Density, elastic constant C12, elastic constant C33 and Young's modulus of crystals that contain selenium

Here are the density, elastic constant C12, elastic constant C33 and Young's modulus I got for 10 crystals that contain selenium. All values were calculated in LAMMPS with Stillinger-Weber.

| crystal | structure | density (g/cm³) | C12 (GPa) | C33 (GPa) | Young's modulus (GPa) |
|---|---|---|---|---|---|
| Zn6Te2Se3S | P3m1 | 5.216 | 70.75 | 116.80 | 91 |
| ZnSe | wurtzite | 5.263 | 45.30 | 103.14 | 71 |
| Zn4Te3Se | P3m1 | 5.577 | 50.20 | 101.34 | 68 |
| Zn5CdTe3Se3 | P3m1 | 5.578 | 53.95 | 103.24 | 74 |
| Zn6CdTe5Se2 | R3m | 5.633 | 44.01 | 100.45 | 64 |
| Cd3Te2Se | I-4m2 | 5.844 | 25.41 | 70.10 | 59 |
| Zn5HgTe5Se | P3m1 | 6.117 | 39.73 | 89.75 | 54 |
| Cd3HgTe2SeS | P3m1 | 6.277 | 32.22 | 87.50 | 59 |
| Cd2Hg6Te6SeS | R3m | 7.518 | 35.18 | 72.84 | 46 |
| Hg2SeS | P6_3mc | 8.002 | 46.79 | 93.52 | 57 |

Crystals with a higher elastic constant C33 mostly had a higher elastic constant C12 as well. This did not hold for ZnSe compared with Zn4Te3Se. With a higher elastic constant C33 of 103.14 GPa against 101.34 GPa, ZnSe still had a lower elastic constant C12, 45.30 GPa against 50.20 GPa. Averaged over the 6 crystals that contain zinc, the elastic constant C12 was 50.66 GPa. For the others the mean was 34.90 GPa.